We begin with a table of 11 films that contain tantalum and their density of states near the Fermi level and surface energy. The values come from calculations with r2SCAN, carried out in the unnamed plane-wave code.

| crystal | crystal structure | film | DOS within 0.2 eV of the Fermi level (states/eV per atom) | surface energy (J/m²) |
|---|---|---|---|---|
| TiTaC2(110) | P4/mmm | 8.8 Å | 0.238 | 1.650 |
| Ta2VC3(010) | Immm | 4.4 Å | 0.405 | 1.718 |
| Y4TaN5(110) | I4 | 21.1 Å | 0.321 | 1.878 |
| Ta2AsP(11-20) | P-6m2 | 10.0 Å | 0.317 | 2.390 |
| TaNbC2(11-20) | P-6m2 | 9.3 Å | 0.313 | 2.406 |
| TaNbAsP(100) | Imm2 | 10.1 Å | 0.467 | 2.522 |
| TaNbRu2(110) | P4/mmm | 6.5 Å | 0.731 | 2.557 |
| Ta3CN2(010) | Cm | 4.4 Å | 0.799 | 3.281 |
| Ta2N(11-20) | P-31m | 7.9 Å | 0.523 | 3.386 |
| Ta2NbC3(10-10) | P-3m1 | 11.0 Å | 0.351 | 3.425 |
| Ta6C2N(11-20) | P312 | 8.1 Å | 0.546 | 3.693 |

There is a tendency in the table for the surface energy to be higher where the density of states near the Fermi level is higher. The tendency is not without exceptions. Compare Ta2VC3(010) with TaNbC2(11-20): the density of states near the Fermi level of Ta2VC3(010), 0.405 states/eV per atom, is higher than the 0.313 states/eV per atom of TaNbC2(11-20), and yet the surface energy of Ta2VC3(010), 1.718 J/m², is lower than that of TaNbC2(11-20), 2.406 J/m². A further exception is TaNbRu2(110) compared with Ta2NbC3(10-10): its density of states near the Fermi level is higher (0.731 states/eV per atom against 0.351 states/eV per atom), yet its surface energy is lower (2.557 J/m² against 3.425 J/m²). The density of states near the Fermi level of Ta3CN2(010), 0.799 states/eV per atom, is the highest in the table, while that of TiTaC2(110), 0.238 states/eV per atom, is the lowest.